On the density, band gap and volume per atom of crystals that contain selenium

For 11 crystals that contain selenium, the density, band gap and volume per atom were computed with VASP 6.6.1 using PBE+D3(BJ). The values are collected in the table below. Strictly speaking, the mean atomic mass is not an outcome of the calculations but a consequence of the composition given by the formula.

| crystal | structure | density (g/cm³) | mean atomic mass (u) | band gap (eV) | volume per atom (Å³) |
|---|---|---|---|---|---|
| AlSe4 | P4/mmm | 4.9 | 68.6 | 0.00 | 23.04 |
| SnSe | CsCl type | 6.8 | 98.8 | 0.00 | 23.98 |
| YSe | rock salt | 6.0 | 83.9 | 0.00 | 23.15 |
| In3Se | Cu3Au type | 6.8 | 105.9 | 0.00 | 26.03 |
| NaSe4 | Pmmm | 4.6 | 67.8 | 0.00 | 24.24 |
| Hf5Se8S2 | Cm | 7.4 | 105.9 | 0.38 | 23.82 |
| SnSe | P2_1/m | 5.8 | 98.8 | 0.42 | 28.54 |
| Sn8Se7 | P1 | 6.1 | 100.2 | 1.10 | 27.45 |
| WSe2 | P1 | 8.7 | 113.9 | 1.36 | 21.74 |
| CaSe | rock salt | 3.9 | 59.5 | 1.97 | 25.37 |
| Na3HSe | Pm-3m | 2.8 | 29.8 | 3.06 | 17.47 |

No crystal in the table exceeds WSe2 in density (8.7 g/cm³), and none falls below Na3HSe (2.8 g/cm³). The table shows a general tendency for the mean atomic mass to rise with the density, even if individual crystals depart from it. A comparison of SnSe (CsCl type) with Sn8Se7 runs the other way. With 6.8 g/cm³ against 6.1 g/cm³, the density of SnSe (CsCl type) is higher, while its mean atomic mass, 98.8 u against 100.2 u, is lower. Sn8Se7 is the less dense of the two, even though its atoms are heavier than those of SnSe (CsCl type). The cause lies in the space they occupy: the volume per atom is 27.45 Å³ for Sn8Se7, against 23.98 Å³ for SnSe (CsCl type). Since density is mean atomic mass over volume per atom, the extra room more than offsets the extra mass.